**Crystals of space group P4/mmm that contain selenium: lattice parameter c and mean nearest-neighbour distance**

The values of lattice parameter c and mean nearest-neighbour distance in the table come from LDA calculations in the unnamed plane-wave code on 6 crystals of space group P4/mmm that contain selenium.

```
crystal     c (Å)  mean nearest-neighbour distance (Å)
Mg4P2Se      5.18                                 2.60
Mg4As2Se     5.29                                 2.65
Mg4Sb2Se     5.57                                 2.79
Mg4Bi2Se     5.68                                 2.85
Ge2SnPbSe4   5.78                                 2.89
GeSnPb2Se4   5.90                                 2.95
```

Of all entries, GeSnPb2Se4 has the largest mean nearest-neighbour distance, at 2.95 Å, and Mg4P2Se has the smallest, at 2.60 Å. Every crystal holds the same rank in the mean nearest-neighbour distance as in the lattice parameter c. Replacing the element by the next one down its group, as in Mg4P2Se 2.60 Å, Mg4As2Se 2.65 Å, Mg4Sb2Se 2.79 Å, Mg4Bi2Se 2.85 Å, increases the mean nearest-neighbour distance each time.